Crystals of two elements compared by densities

The table lists the densities of 18 crystals of two elements, calculated with PBE in VASP. The mean atomic mass follows directly from the formula and is not a calculated value.

```
crystal	mean atomic mass (u)	density (g/cm³)
Be3Te4 (Im-3m)	77	5.95
MoTe2 (C2/m)	117	7.00
AlN (Pnma)	20	2.82
Si3Sn4 (Cmmm)	80	5.28
W3B (Fm-3m)	141	16.44
Ta5Si (F-43m)	155	13.78
PbH2 (CdI2 type)	70	7.83
B2P (Pnnm)	18	2.87
Zr4Ag (P6/mmm)	95	5.08
Na4Au (P-6m2)	58	2.45
HfO2 (P4/mmm)	70	10.72
Li3Au5 (Im-3m)	126	12.81
Na2N (P-3m1)	20	1.53
Ga3Mo (I4/mmm)	76	8.19
KTi3 (Cu3Au type)	46	3.56
AgRh4 (P4/mmm)	104	8.86
HfMo3 (Cu3Au type)	117	11.10
SnSe4 (P-6m2)	87	3.57
```

Crystals with a higher mean atomic mass mostly have a higher density. Zr4Ag breaks this tendency: its mean atomic mass is higher than that of HfO2 (95 u against 70 u), yet its density is lower (5.08 g/cm³ against 10.72 g/cm³). Although Zr4Ag has heavier atoms than HfO2, its volume per atom is 30.9 Å³ against 10.9 Å³. As density is mean atomic mass over volume per atom, this makes Zr4Ag the less dense. Another exception follows from SnSe4 and PbH2. Although SnSe4 has a higher mean atomic mass (87 u, against 70 u for PbH2), its density is lower: 3.57 g/cm³ against 7.83 g/cm³. The lower density of SnSe4 comes from the room its atoms take up: volume per atom 40.5 Å³, compared with 14.8 Å³ for PbH2. This outweighs their greater mass. The density ranges from 1.53 g/cm³ for Na2N to 16.44 g/cm³ for W3B.